**Values of longitudinal speed of sound and elastic constant C33 for crystals that contain bismuth**

Here 12 crystals that contain bismuth are listed with longitudinal speed of sound and elastic constant C33. These values were calculated in UPET with PET-OMAD-S+D3(BJ).

| crystal | structure | longitudinal speed of sound (km/s) | C33 (GPa) |
|---|---|---|---|
| GaBiSO6 | P312 | 6.23 | 211 |
| BiPS4 | I-4 | 3.80 | 45 |
| Li2BiPO6 | R3 | 4.93 | 105 |
| GaWBiO6 | P312 | 5.18 | 158 |
| GaBiSeO6 | P312 | 5.89 | 199 |
| In5BiSb4 | R3m | 3.30 | 79 |
| In4GeBi2Te | I-42m | 2.97 | 52 |
| GaBiTeO6 | P312 | 5.60 | 169 |
| Li2VBiO6 | R3 | 4.89 | 125 |
| Li2BiSbO6 | R3 | 4.34 | 99 |
| Li2BiAsO6 | R3 | 4.66 | 105 |
| Li2NbBiO6 | R3 | 4.90 | 148 |

The longitudinal speed of sound and the elastic constant C33 tend to rise together in this table. Compare Li2BiPO6 with Li2VBiO6. The longitudinal speed of sound of Li2BiPO6 is higher: 4.93 km/s against 4.89 km/s. The elastic constant C33 of Li2BiPO6 is lower: 105 GPa against 125 GPa. The elastic constant C33 is highest for GaBiSO6 (211 GPa). It is lowest for BiPS4 (45 GPa).